**Volumes per atom for crystals of space group P3m1**

Calculations with rev-vdW-DF2 in VASP gave the volumes per atom shown here. The set covers 10 crystals of space group P3m1. The mean atomic mass is not a calculated result. It follows from the formula.

| crystal | mean atomic mass (u) | volume per atom (Å³) |
|---|---|---|
| HgCdTe2 | 142.1 | 35.68 |
| Pt3Te2Se4 | 128.5 | 21.93 |
| WMo2SnTe8 | 126.3 | 26.51 |
| HgCdSe2 | 117.7 | 29.66 |
| Sn2Te2SeS | 100.6 | 28.16 |
| W3MoSe6S2 | 98.8 | 19.89 |
| SiSbI | 92.2 | 28.93 |
| Nb2Mo2SeS7 | 56.8 | 18.86 |
| CdSiNCl | 47.5 | 18.01 |
| AlGa3B2N6 | 28.5 | 9.74 |

The volume per atom spans from 9.74 Å³ for AlGa3B2N6 to 35.68 Å³ for HgCdTe2. A higher mean atomic mass usually goes with a larger volume per atom in this table. Compare Pt3Te2Se4 and SiSbI. Pt3Te2Se4 has the higher mean atomic mass, 128.5 u against 92.2 u. Its volume per atom, 21.93 Å³, is still smaller than the 28.93 Å³ of SiSbI.

Not every crystal here is known to be makeable. Some exist only on paper. These calculations do not settle that question.